Poisson's ratio and mean nearest-neighbour distance across crystals of three elements

This screening covered 9 crystals of three elements. Their Poisson's ratio and mean nearest-neighbour distance were computed with optB88-vdW in CP2K and are collected in the table.

<table>
<tr><th>crystal</th><th>Poisson's ratio</th><th>mean nearest-neighbour distance (Å)</th></tr>
<tr><td>WTeS (P6_3mc)</td><td>0.221</td><td>2.55</td></tr>
<tr><td>Na4ClF3 (Pm-3m)</td><td>0.229</td><td>2.50</td></tr>
<tr><td>HfSeS (P3m1)</td><td>0.229</td><td>2.60</td></tr>
<tr><td>MoSeS (P3m1)</td><td>0.244</td><td>2.49</td></tr>
<tr><td>HfPtS4 (P2/m)</td><td>0.258</td><td>2.47</td></tr>
<tr><td>PbTiO3 (cubic perovskite)</td><td>0.271</td><td>2.15</td></tr>
<tr><td>AgAsN2 (I-42d)</td><td>0.349</td><td>1.98</td></tr>
<tr><td>GaAgO2 (R-3m)</td><td>0.355</td><td>2.05</td></tr>
<tr><td>InAgO2 (R-3m)</td><td>0.408</td><td>2.14</td></tr>
</table>

Crystals with a higher Poisson's ratio tend to have a smaller mean nearest-neighbour distance, though not without exceptions. Compare InAgO2 and AgAsN2. The Poisson's ratio of InAgO2 (0.408) is higher than that of AgAsN2 (0.349), but the mean nearest-neighbour distance of InAgO2 (2.14 Å) is larger than that of AgAsN2 (1.98 Å).